# Calculated mean nearest-neighbour distance, ionisation energy, electron affinity and minimum direct gap of films that contain cadmium

Listed below are 11 films that contain cadmium with their mean nearest-neighbour distance, ionisation energy, electron affinity and minimum direct gap. These are calculated values, obtained with PBE in the unnamed code.

| crystal | crystal structure | film | mean nearest-neighbour distance (Å) | ionisation energy (eV) | electron affinity (eV) | minimum direct gap (eV) |
|---|---|---|---|---|---|---|
| CdAs(001) | Pbca | 12.3 Å | 2.567 | 4.48 | 4.102 | 0.464 |
| CdHg4TeSe4(010) | Imm2 | 9.0 Å | 2.653 | 5.25 | 4.678 | 0.568 |
| Cd2TeSe(11-20) | R3m | 6.8 Å | 2.682 | 5.45 | 4.047 | 1.407 |
| Mg2ZnCdO4(010) | Cm | 6.7 Å | 1.958 | 5.73 | 3.967 | 1.769 |
| Cd5Se2S3(010) | Cm | 4.3 Å | 2.506 | 5.91 | 3.894 | 2.015 |
| CdS(10-10) | wurtzite | 18.1 Å | 2.528 | 5.96 | 4.662 | 1.299 |
| Mg2Cd2TeSe3(11-20) | P3m1 | 4.4 Å | 2.581 | 6.01 | 3.522 | 2.491 |
| Zn3CdS4(11-20) | P3m1 | 9.8 Å | 2.337 | 6.12 | 3.958 | 2.160 |
| Zn2CdO3(100) | Cmc2_1 | 5.1 Å | 1.945 | 6.37 | 4.880 | 1.522 |
| V2Cd2O7(110) | C2/m | 5.5 Å | 1.808 | 7.25 | 4.700 | 2.593 |
| CdF2(111) | fluorite | 6.3 Å | 2.374 | 8.27 | 5.085 | 3.473 |

The ionisation energy and the minimum direct gap tend to rise together: crystals with a higher ionisation energy mostly show a larger minimum direct gap. For CdS(10-10) and Mg2ZnCdO4(010) the tendency is reversed. The ionisation energy is 5.96 eV for CdS(10-10) and 5.73 eV for Mg2ZnCdO4(010), while the minimum direct gap is 1.299 eV and 1.769 eV, so that the minimum direct gap of CdS(10-10) is smaller despite its higher ionisation energy. Of the crystals in the table, CdF2(111) has the largest minimum direct gap, at 3.473 eV, and CdAs(001) has the smallest minimum direct gap, at 0.464 eV.